This brief records the surface energy and mean nearest-neighbour distance calculated for 10 films that contain carbon. All values came from SevenNet-0 calculations run in SevenNet.

\begin{tabular}{lrrrr}
\hline
crystal & crystal structure & film & surface energy (J/m²) & mean nearest-neighbour distance (Å) \\
\hline
Ta2SeC(11-20) & P-6m2 & 4.8 Å & 1.25 & 2.25 \\
Hf2CN(010) & Pmmn & 9.2 Å & 1.38 & 2.22 \\
NbC(001) & rock salt & 13.4 Å & 1.50 & 2.15 \\
NbVC2(110) & P4/mmm & 4.4 Å & 1.18 & 2.03 \\
TiMoC2(10-10) & R-3m & 4.4 Å & 3.32 & 2.01 \\
Si2GeC(100) & Pmn2\_1 & 8.4 Å & 0.85 & 2.00 \\
Fe3C(100) & Pnma & 10.0 Å & 2.89 & 1.95 \\
ZrSiC2(11-20) & R3m & 4.9 Å & 1.81 & 1.91 \\
TiSiC2(11-20) & P6\_3mc & 4.8 Å & 2.39 & 1.86 \\
CsCSN(100) & Pnma & 7.9 Å & 0.09 & 1.80 \\
\hline
\end{tabular}

In this set, the mean nearest-neighbour distance did not follow the surface energy in any clear way. Of all entries, Ta2SeC(11-20) gave the largest mean nearest-neighbour distance (2.25 Å) and CsCSN(100) the smallest (1.80 Å).